## Effective hole mass, lattice parameter a, minimum direct gap and effective electron mass of crystals with the cubic perovskite structure

Below you'll find effective hole mass, lattice parameter a, minimum direct gap and effective electron mass of 6 crystals with the cubic perovskite structure, as calculated with r2SCAN+D3(BJ) in VASP.

```json
[
  {"crystal": "CsPbI3", "hole mass (mₑ)": 0.15, "a (Å)": 6.29, "minimum direct gap (eV)": 1.6, "electron mass (mₑ)": 0.174},
  {"crystal": "CsPbBr3", "hole mass (mₑ)": 0.17, "a (Å)": 5.90, "minimum direct gap (eV)": 2.0, "electron mass (mₑ)": 0.219},
  {"crystal": "CsPbCl3", "hole mass (mₑ)": 0.21, "a (Å)": 5.63, "minimum direct gap (eV)": 2.4, "electron mass (mₑ)": 0.276},
  {"crystal": "RbPbCl3", "hole mass (mₑ)": 0.19, "a (Å)": 5.60, "minimum direct gap (eV)": 2.3, "electron mass (mₑ)": 0.270},
  {"crystal": "RbSnCl3", "hole mass (mₑ)": 0.07, "a (Å)": 5.49, "minimum direct gap (eV)": 0.8, "electron mass (mₑ)": 0.157},
  {"crystal": "RbCdCl3", "hole mass (mₑ)": 0.60, "a (Å)": 5.19, "minimum direct gap (eV)": 3.3, "electron mass (mₑ)": 0.272}
]
```

In general, a larger effective hole mass comes with a larger effective electron mass in this table. RbCdCl3 goes against this: its effective hole mass is larger than that of CsPbCl3 (0.60 mₑ against 0.21 mₑ), yet its effective electron mass is smaller, 0.272 mₑ against 0.276 mₑ.